For 17 crystals of three elements the calculated Young's modulus and minimum optical phonon frequency are given below. The calculations used PBEsol and were run in SIESTA 5.4.2.

```
crystal      structure  Young's modulus (GPa)  min. optical phonon at Γ (cm⁻¹)
Na3PSe4          I-43m                     30                             66.3
AgInTe2          P-4m2                     36                             31.3
CaLiMg2         P4/mmm                     45                            153.5
InAuSn    half-Heusler                     49                            118.8
KNbS3             Amm2                     49                             81.3
Sr5AlIn4        P4/mmm                     50                             40.5
NaGaS2          I4/mcm                     51                             75.6
AlCuAg            P3m1                    113                             82.5
LuAuSn    half-Heusler                    122                            132.3
LuYO3             P3m1                    134                            120.6
ScInO3        P6_3/mmc                    166                             67.5
NiPdSi2         Pmn2_1                    180                            108.5
LiTaO3             R3c                    218                            139.9
TaNbW2            Pmmm                    223                            146.1
HfSnO4            Cmmm                    234                            101.6
AlInO3            R-3c                    241                           -118.4
WMoN2             Pmm2                    445                            112.4
```

Young's modulus and minimum optical phonon frequency do not appear to be connected in any clear way here. Of all entries, WMoN2 shows the highest Young's modulus (445 GPa) and Na3PSe4 the lowest (30 GPa). A reminder on reading the phonon table: frequencies given as negative numbers are imaginary frequencies, and they show that the structure is unstable in this form.